### Films with (110) faces that contain fluorine: surface energy and band gap

What this table holds is the surface energy and band gap of 6 films with (110) faces that contain fluorine. None of it is measured: every value comes from PBE calculations run in SIESTA.

| crystal | crystal structure | film | surface energy (J/m²) | band gap (eV) |
|---|---|---|---|---|
| Cs2SiF6(110) | Fm-3m | 12.5 Å | 0.187 | 6.858 |
| Cs2ScInF6(110) | Fm-3m | 13.4 Å | 0.203 | 3.967 |
| LaTaN2F2(110) | Cmc2_1 | 3.7 Å | 0.259 | 2.647 |
| Cs2TlFeF6(110) | Fm-3m | 13.3 Å | 0.264 | 1.112 |
| NaFeF3(110) | Cmcm | 12.1 Å | 0.595 | 0.204 |
| PdF4(110) | I4_1md | 9.3 Å | 0.836 | 0.000 |

If you run down the column, PdF4(110) has the highest surface energy at 0.836 J/m², and Cs2SiF6(110) has the lowest at 0.187 J/m². Sort the crystals by surface energy and then by band gap, and the second order is exactly the first one reversed, with no exceptions. The mean surface energy is 0.218 J/m² for the 3 crystals that contain caesium and 0.563 J/m² for all the rest.